For this numerical experiment the substitution energy and distance to the site's neighbours of 7 niobium-doped crystals that contain copper were calculated with PBEsol, using the unnamed code, and the results are collected in the following table.

```
crystal     crystal structure                             defect  substitution energy (eV)  mean distance to neighbours (Å)
Cu2WP2Cl2                   –  Nb-doped, sheet, cell of 28 atoms                     −1.11                            2.332
CuInS2                  I-42d         Nb-doped, cell of 32 atoms                      0.63                            2.390
Cu2ZnSnSe4                I-4         Nb-doped, cell of 40 atoms                      1.29                            2.459
GaCuSe2                 I-42d         Nb-doped, cell of 40 atoms                      1.41                            2.498
Ti2Cu                  I4/mmm         Nb-doped, cell of 27 atoms                      0.51                            2.801
Ti2CuAg                  P4mm         Nb-doped, cell of 32 atoms                      0.46                            2.890
ScInCu               P6_3/mmc         Nb-doped, cell of 36 atoms                      1.18                            2.990
```

At the upper end of the substitution energy values stands Nb-doped GaCuSe2 with 1.41 eV, and at the lower end stands Nb-doped Cu2WP2Cl2 with −1.11 eV. Across this table, the distance to the site's neighbours and the substitution energy show no clear relation to each other. The defects are neutral, and their energies refer to atoms exchanged with the pure elements.